The values in the table are the volume per atom, density and minimum direct gap of 9 crystals that contain strontium, each calculated with PBE+D3 in SIESTA.

```
crystal             volume per atom (Å³)  density (g/cm³)  minimum direct gap (eV)
Sr2CaF6 (Immm)                      15.4            3.945                    7.043
Sr3CdF8 (Pm-3m)                     15.8            4.620                    4.945
SrSe (rock salt)                    30.6            4.518                    3.013
K2SrH2Br2 (P4/mmm)                  31.8            2.442                    2.975
SrSnO3 (R-3)                        15.3            5.521                    2.910
SrTe (rock salt)                    37.0            4.833                    2.814
SrSnO3 (Pnma)                       13.8            6.105                    1.739
SrCaSn2O6 (Fm-3m)                   13.8            5.561                    0.796
SrGaSnH (P3m1)                      22.2            5.184                    0.476
```

The largest minimum direct gap belonged to Sr2CaF6 (7.043 eV), the smallest to SrGaSnH (0.476 eV). Where the density was higher, the minimum direct gap was usually smaller. The tendency did not hold for Sr3CdF8 and K2SrH2Br2. Although Sr3CdF8 had the higher density, 4.620 g/cm³ against 2.442 g/cm³, its minimum direct gap was larger (4.945 eV against 2.975 eV). For the 4 crystals that contain tin, the average minimum direct gap was 1.480 eV. The remaining crystals averaged 4.158 eV.